For this report I calculated the formation energy and volume per atom of 11 crystals that contain selenium, using MACE-MPA-0 in MACE, and the results are gathered in the table below. Unlike the other columns, the mean atomic mass comes straight from the formula rather than from the calculations.

```
crystal              mean atomic mass (u)  formation energy (eV/atom)  volume per atom (Å³)
LuTiSeO6 (P312)                     44.20                     -2.3817                12.007
Mg5CdSe4S2 (Cm)                     51.16                     -1.1972                26.336
Mg4Te2SeS (P4mm)                    57.93                     -1.0342                23.920
MgAlGaSe4 (R3m)                     62.41                     -0.7732                24.591
Ca3SnSe4 (Pmmm)                     69.35                     -1.6198                27.150
Mg2CdSnSe4 (P4/mmm)                 74.45                     -0.8033                23.547
Hf2Sn2SeS7 (P1)                     74.82                     -0.8007                21.058
MgZn3Te2Se2 (Pm)                    79.20                     -0.6869                27.622
Hf2SeN2 (Immm)                      92.79                     -1.6635                17.611
Ge2Sn2TeSe3 (Cm)                    93.40                     -0.2923                27.299
ZnPb2Se2S (Cm)                     111.63                     -0.5218                29.059
```

Looking at the formation energy, the two ends of the range are Ge2Sn2TeSe3 at -0.2923 eV/atom and LuTiSeO6 at -2.3817 eV/atom. The data suggest that the formation energy tends to increase with the volume per atom, even if not every crystal follows this. Ca3SnSe4 and Hf2Sn2SeS7 are a case where the tendency fails, since Ca3SnSe4 has the larger volume per atom (27.150 Å³ compared with 21.058 Å³) but a formation energy that is lower (-1.6198 eV/atom compared with -0.8007 eV/atom). If the table is split into the 3 crystals that contain tellurium and the remainder, the mean formation energy is -0.6711 eV/atom for the first group and -1.2202 eV/atom for the second.